Using VASP with r2SCAN, I obtained Poisson's ratio, Debye temperature, elastic constant C12 and band gap for 6 crystals that contain cadmium. These are listed in the table.

| crystal | structure | Poisson's ratio | elastic Debye temperature (K) | C12 (GPa) | band gap (eV) |
|---|---|---|---|---|---|
| Cd2HgTe3 | I-4m2 | 0.344 | 151.79 | 22.9 | 0.5 |
| Mg2CdTe2Se | P3m1 | 0.340 | 196.09 | 31.4 | 1.7 |
| MgCdSe2 | P-3m1 | 0.347 | 243.69 | 53.0 | 1.2 |
| CdSnP2 | I-42d | 0.291 | 291.23 | 51.0 | 0.8 |
| Be4CdSe3S2 | I-4m2 | 0.271 | 406.24 | 27.8 | 2.6 |
| MgAl4CdO8 | F-43m | 0.311 | 686.92 | 168.2 | 4.3 |

The largest band gap in the table belongs to MgAl4CdO8 (4.3 eV), the smallest to Cd2HgTe3 (0.5 eV). Crystals with a higher Debye temperature mostly have a larger band gap as well. An exception is CdSnP2: its Debye temperature (291.23 K) is higher than that of Mg2CdTe2Se (196.09 K), yet its band gap (0.8 eV) is smaller than that of Mg2CdTe2Se (1.7 eV).